For 14 crystals that contain cadmium, we calculated elastic constant C11, elastic constant C12, maximum zone-centre phonon frequency without LO shift and elastic constant C44 with PET-OMat-S as implemented in UPET, and the results are collected below.

```
crystal       structure  C11 (GPa)  C12 (GPa)  max. phonon at Γ, no LO shift (cm⁻¹)  C44 (GPa)
MnCdTeSe           P3m1       69.9      40.66                                   160        2.6
CdZnS2             P3m1       88.0      44.25                                   309       20.8
Mg2Cd4Se3S3        P3m1       71.4      40.44                                   345       14.9
HfCdN2         I4_1/amd      311.9     163.78                                   519       92.5
MgCd2CuS4          P3m1       78.0      46.71                                   342       12.6
Zn2CdHgO4          P3m1      123.1      74.56                                   542       19.4
Mg2CdSn2S5       I4/mmm      102.6      48.90                                   299       13.9
V3CdN             Pm-3m      268.1     136.43                                   631       42.8
Cd3PbSe4          Pm-3m      102.0      29.17                                   134       21.6
MgSc4CdSe8        F-43m       74.4      49.05                                   284       27.4
MgZnCd2Se4          I-4       61.8      39.34                                   275       25.4
CaCdCu4Sn2S8      P-42m       78.6      55.40                                   340       16.3
Sr2Cd5Pt5         P-6m2      116.7      52.64                                   223       26.4
Cd2TeSe             R3m       62.1      29.62                                   163       11.8
```

As a rule, crystals with a higher maximum zone-centre phonon frequency without LO shift here also have a higher elastic constant C12, though not every pair follows it. Look at Mg2Cd4Se3S3 and Sr2Cd5Pt5 to see that the rule is not strict: Mg2Cd4Se3S3 has a higher maximum zone-centre phonon frequency without LO shift (345 cm⁻¹ against 223 cm⁻¹), but a lower elastic constant C12 (40.44 GPa against 52.64 GPa). The maximum zone-centre phonon frequency without LO shift runs from 134 cm⁻¹ for Cd3PbSe4 up to 631 cm⁻¹ for V3CdN.